Table of Poisson's ratio, volume per atom and elastic constant C13 for crystals of three elements

We calculated the Poisson's ratio, volume per atom and elastic constant C13 of 10 crystals of three elements with PET-OMat-S in UPET. The results are collected in the table below.

| crystal | Poisson's ratio | volume per atom (Å³) | C13 (GPa) |
|---|---|---|---|
| Ti4CN3 (I4/mmm) | 0.23 | 9.8 | 133.70 |
| Ta2WN3 (P-6) | 0.29 | 11.3 | 194.02 |
| Al3CdNi12 (P4/mmm) | 0.32 | 11.7 | 148.07 |
| TaNbO4 (I4_1md) | 0.31 | 12.2 | 159.55 |
| Co2NiAg (P4mm) | 0.32 | 12.6 | 125.55 |
| TiWC (P3m1) | 0.29 | 12.7 | 134.92 |
| YInN2 (P-3m1) | 0.25 | 13.9 | 79.29 |
| FePtSi4 (R-3m) | 0.36 | 14.5 | 122.79 |
| AlCu7Ag8 (P3m1) | 0.36 | 15.2 | 71.94 |
| NaInS2 (I-42d) | 0.36 | 27.6 | 28.45 |

In general, the volume per atom is larger where the Poisson's ratio is higher, although there are exceptions. The tendency does not hold for Al3CdNi12 and YInN2. For Al3CdNi12, the Poisson's ratio is 0.32 and the volume per atom is 11.7 Å³. For YInN2, they are 0.25 and 13.9 Å³. So Al3CdNi12 has the higher Poisson's ratio but the smaller volume per atom. Averaged over the 3 crystals that contain nitrogen, the Poisson's ratio is 0.26. Averaged over the rest, it is 0.33.